### Electron affinity, ionisation energy and surface energy in films with (010) faces

Here are 11 films with (010) faces, each with its electron affinity, ionisation energy and surface energy. None of these numbers is measured. They come from LDA calculations that I ran in GPAW 26.7.0.

```
crystal,crystal structure,film,electron affinity (eV),ionisation energy (eV),surface energy (J/m²)
Si2N2O(010),Cmc2_1,8.2 Å,3.766,6.76,2.34
SiGeSnN4(010),P2_1/m,4.7 Å,5.933,6.03,2.32
Ta2O5(010),Cmmm,6.4 Å,4.050,5.91,0.96
BiSeI(010),Pnma,6.3 Å,4.457,5.59,0.50
GaAlAs2(010),Cm,7.9 Å,4.050,5.57,0.76
Ga3AsP2(010),Imm2,5.8 Å,5.233,5.33,1.01
Al3GaSbAs3(010),Cm,6.1 Å,5.210,5.33,0.85
Al3Sb2As(010),Imm2,6.3 Å,5.209,5.32,0.78
Cu2SnS3(010),Cc,11.3 Å,4.980,5.03,0.62
GeSnTe2(010),Cm,8.5 Å,4.241,4.68,0.39
SrLiSb(010),Pnma,7.1 Å,2.438,3.51,0.77
```

I looked for a link between the surface energy and the electron affinity in these crystals and did not find a clear one. If I sort the table by electron affinity, SiGeSnN4(010) comes out on top at 5.933 eV and SrLiSb(010) at the bottom at 2.438 eV.